For 19 point defects in crystals that contain lanthanum, the table gives the outward shift of the neighbours, density of states near the Fermi level, maximum shift of a host atom and defect formation energy as we calculate them with r2SCAN, using VASP.

```
crystal,crystal structure,defect,mean outward shift of neighbours (Å),DOS within 0.4 eV of the Fermi level (states/eV per atom),max. shift of a host atom (Å),defect formation energy (eV)
LaMg2,cubic Laves,"La vacancy, cell of 23 atoms",0.01,0.944,0.057,2.16
LaFeSi,P4/nmm,"Fe vacancy, cell of 23 atoms",-0.04,0.821,0.092,1.01
CaLaCd2,Heusler,"La-on-Cd antisite, cell of 32 atoms",0.13,0.754,0.204,1.90
LaNi2Si,R-3m,"La vacancy, cell of 31 atoms",-0.01,0.648,0.217,3.52
LaSe,rock salt,"Se vacancy, cell of 31 atoms",0.01,0.619,0.015,4.96
La3InN,Pm-3m,"N vacancy, cell of 39 atoms",0.12,0.591,0.121,4.24
LaAl3Pd2,P6/mmm,"Al vacancy, cell of 35 atoms",-0.01,0.471,0.055,2.11
LaTlHg2,Heusler,"Tl vacancy, cell of 31 atoms",-0.30,0.450,0.298,0.75
LaAgSb2,P4/nmm,"La vacancy, cell of 31 atoms",-0.03,0.440,0.038,5.36
LaRh3B2,P6/mmm,"B vacancy, cell of 35 atoms",0.12,0.430,0.149,0.71
La2MnSb4,P-4m2,"Sb vacancy (site 2 of 3), cell of 27 atoms",-0.02,0.382,0.059,1.32
La3Al11,Immm,"La vacancy (site 2 of 2), cell of 27 atoms",-0.04,0.342,0.108,3.47
LaIrSi3,I4mm,"Si vacancy (4-fold site), cell of 24 atoms",0.06,0.338,0.093,2.15
LaRhSi3,I4mm,"Rh vacancy, cell of 24 atoms",-0.02,0.335,0.294,3.71
Ca3LaSi8,P-4m2,"Ca vacancy (site 2 of 2), cell of 23 atoms",-0.04,0.312,0.137,3.15
LaH2,fluorite,"La vacancy, cell of 47 atoms",0.31,0.284,0.305,1.24
Ba2LaTaCu2O8,P4/mmm,"Cu vacancy, cell of 27 atoms",0.16,0.239,0.174,1.77
LaOs4As12,Im-3,"As vacancy, cell of 33 atoms",0.14,0.175,0.227,3.06
LaB6,Pm-3m,"La vacancy, cell of 27 atoms",-0.01,0.057,0.014,-0.04
```

The La vacancy in LaH2 has the largest maximum shift of a host atom in the table, 0.305 Å, and the La vacancy in LaB6 has the smallest maximum shift of a host atom, 0.014 Å. For these crystals, the maximum shift of a host atom tells us little about the outward shift of the neighbours: the two show no clear relation.